## Calculated mean nearest-neighbour distance and density for crystals that contain rubidium

What follows is a table of 17 crystals that contain rubidium. The mean nearest-neighbour distance and density in it were calculated at the PET-OMAD-S level with UPET 0.3.1. Keep in mind that the mean atomic mass comes from the formula, not from the calculations.

| crystal | structure | mean atomic mass (u) | mean nearest-neighbour distance (Å) | density (g/cm³) |
|---|---|---|---|---|
| RbNaCO3 | P3m1 | 28.1 | 1.75 | 2.954 |
| Rb2NbVO6 | Fm-3m | 41.1 | 2.10 | 5.623 |
| Rb2Ti2Au2PN3 | Fmm2 | 73.4 | 2.14 | 5.212 |
| CsRbPdC2 | P3m1 | 69.8 | 2.18 | 4.284 |
| Rb2TeO3 | C2/m | 57.8 | 2.23 | 4.101 |
| RbYCdN2 | P222 | 63.0 | 2.47 | 4.358 |
| RbKS3 | Cmc2_1 | 44.1 | 2.53 | 2.664 |
| RbKF2 | P4/mmm | 40.6 | 2.74 | 3.282 |
| CsRbNaYCl6 | F-43m | 54.3 | 2.84 | 3.011 |
| CsRbSnI3Br3 | C2 | 106.4 | 2.93 | 4.578 |
| RbSn2AsBr2 | P-6m2 | 92.9 | 3.11 | 4.972 |
| RbW | CsCl type | 134.7 | 3.18 | 8.998 |
| Rb3KCl4 | Pm-3m | 54.7 | 3.24 | 2.670 |
| CsRbBrCl | P4mm | 83.4 | 3.48 | 4.115 |
| RbK3I4 | Pm-3m | 88.8 | 3.54 | 3.318 |
| Rb3Sb | P6_3/mmc | 94.5 | 3.65 | 3.316 |
| Rb3Sb | Fm-3m | 94.5 | 3.79 | 3.750 |

In this set, Rb3Sb (Fm-3m) has the largest mean nearest-neighbour distance, 3.79 Å, and RbNaCO3 the smallest, 1.75 Å. On the whole, mean nearest-neighbour distance and mean atomic mass rise together here. Where the mean nearest-neighbour distance is larger, the mean atomic mass is usually higher as well. Compare RbKF2 with Rb2Ti2Au2PN3. Although RbKF2 has the larger mean nearest-neighbour distance, 2.74 Å against 2.14 Å, its mean atomic mass of 40.6 u is lower than that of Rb2Ti2Au2PN3, 73.4 u. With a mean nearest-neighbour distance of 3.18 Å for RbW and 3.24 Å for Rb3KCl4, the two are close in that respect, yet the mean atomic mass is quite different (134.7 u versus 54.7 u).